# Crystals that contain calcium: formation energy, Poisson's ratio and band gap

This table collects calculated values for 10 crystals that contain calcium. The properties shown are formation energy, Poisson's ratio and band gap, and every value comes from r2SCAN calculations in GPAW 26.7.0.

| crystal | structure | formation energy (eV/atom) | Poisson's ratio | band gap (eV) |
|---|---|---|---|---|
| CaSnPb2 | P4/mmm | −0.3850 | 0.3137 | 0.00 |
| CaPd2 | cubic Laves | −0.7191 | 0.3299 | 0.00 |
| CaIn3 | Cu3Au type | −0.4057 | 0.2700 | 0.00 |
| CaSn3 | Cu3Au type | −0.3436 | 0.3010 | 0.00 |
| CaPb3 | Cu3Au type | −0.4152 | 0.3211 | 0.00 |
| Ca2Si | antifluorite | −0.5418 | 0.2168 | 0.79 |
| Ca3SiS | Imma | −1.1520 | 0.3109 | 0.87 |
| Sr2CaAsBr3 | P4/mmm | −2.1565 | 0.2349 | 1.82 |
| Ca3MgSe4 | Pm-3m | −2.0567 | 0.2231 | 1.86 |
| Ca3AsBr3 | Pm-3m | −2.1280 | 0.2272 | 2.03 |

Comparing any two crystals in the table, the one with the larger band gap will usually have the lower Poisson's ratio. This is a general pattern rather than a rule without exceptions. We can see an exception when we compare Ca3SiS with CaIn3. Ca3SiS has the larger band gap (0.87 eV against 0.00 eV), and yet its Poisson's ratio of 0.3109 is higher than the 0.2700 of CaIn3.

We find another exception in Sr2CaAsBr3 and Ca2Si. Although the band gap is larger for Sr2CaAsBr3 (1.82 eV) than for Ca2Si (0.79 eV), the Poisson's ratio of Sr2CaAsBr3, 0.2349, is higher than that of Ca2Si, which is 0.2168. The crystal with the highest Poisson's ratio is CaPd2 (0.3299), and the one with the lowest Poisson's ratio is Ca2Si (0.2168).